The table lists distance to the site's neighbours, change in volume per atom and substitution energy for 8 point defects in crystals that contain magnesium, all calculated at the PET-OMat-S level with UPET.

| crystal | crystal structure | defect | mean distance to neighbours (Å) | change in volume (%) | substitution energy (eV) |
|---|---|---|---|---|---|
| Li2MgSi | P-43m | N-doped, cell of 32 atoms | 3.05 | -1.60 | 1.0 |
| MgAgSb | P4/nmm | Se-doped, cell of 24 atoms | 3.06 | -0.11 | -0.8 |
| Mg2Cd3Se5 | I-4m2 | As-doped, cell of 50 atoms | 2.59 | 0.25 | 1.6 |
| Mg2AlAgTe4 | I-42m | Ti-doped, cell of 40 atoms | 2.69 | 0.38 | 0.4 |
| MgZn2 | cubic Laves | Ga-doped, cell of 24 atoms | 2.64 | 0.77 | 0.2 |
| MgZn4Se4S | R3m | Li-doped, cell of 30 atoms | 2.53 | 0.83 | -0.4 |
| MgSe | rock salt | Te-doped, cell of 54 atoms | 2.87 | 1.04 | 1.1 |
| MgHfIn2O6 | P-3m1 | Sb-doped, cell of 40 atoms | 2.35 | 1.88 | 2.7 |

Broadly, where the distance to the site's neighbours is larger, the change in volume per atom is smaller. Te-doped MgSe and As-doped Mg2Cd3Se5 go against this: Te-doped MgSe has the larger distance to the site's neighbours (2.87 Å against 2.59 Å), yet its change in volume per atom is larger, 1.04 % against 0.25 %. Compare N-doped Li2MgSi and Se-doped MgAgSb. Their distances to the site's neighbours almost match (3.05 Å, 3.06 Å), while their changes in volume per atom differ clearly (-1.60 %, -0.11 %). Of all entries, Se-doped MgAgSb has the largest distance to the site's neighbours (3.06 Å) and Sb-doped MgHfIn2O6 the smallest (2.35 Å). All defects here are neutral, and energies refer to atoms exchanged with the pure elements.